# Maximum atomic spin moment and gap between filled and empty levels for a set of point defects in crystals that contain cadmium

Using GPAW with r2SCAN, we calculated the maximum atomic spin moment and gap between filled and empty levels of 8 point defects in crystals that contain cadmium. Here are the numbers.

```
crystal     crystal structure                               defect  max. spin moment of an atom (μB)  gap between filled and empty levels (eV)
CdTe              zinc blende  Cd-on-Te antisite, cell of 32 atoms                             0.101                                      0.00
MgIn4CdSe8              F-43m  Mg-on-In antisite, cell of 28 atoms                             0.060                                      0.00
Zn2CdS3                  P3m1           Sb-doped, cell of 24 atoms                             0.231                                      0.00
CdCO3                    R-3c                              12.5% B                             0.158                                      0.10
ZnCdO2                     Cm                               25% Cu                             0.653                                      0.13
MgCd2Te2Se               P3m1           Bi-doped, cell of 24 atoms                             0.226                                      0.23
MgZn2CdO4                Amm2           Ni-doped, cell of 32 atoms                             1.657                                      0.49
Mg2CdSe2S              Cmc2_1                               25% As                             0.267                                      0.60
```

Among the 4 crystals that contain magnesium, the mean gap between filled and empty levels comes to 0.33 eV. The other crystals reach a mean of 0.06 eV. On the whole, the maximum atomic spin moment goes up with the gap between filled and empty levels: where the gap between filled and empty levels is larger, the maximum atomic spin moment is mostly larger too. The trend does not hold for CdCO3 with 12.5% B and Sb-doped Zn2CdS3. The gap between filled and empty levels is 0.10 eV for CdCO3 with 12.5% B and 0.00 eV for Sb-doped Zn2CdS3, while the maximum atomic spin moment is 0.158 μB for CdCO3 with 12.5% B, which is smaller than the 0.231 μB of Sb-doped Zn2CdS3.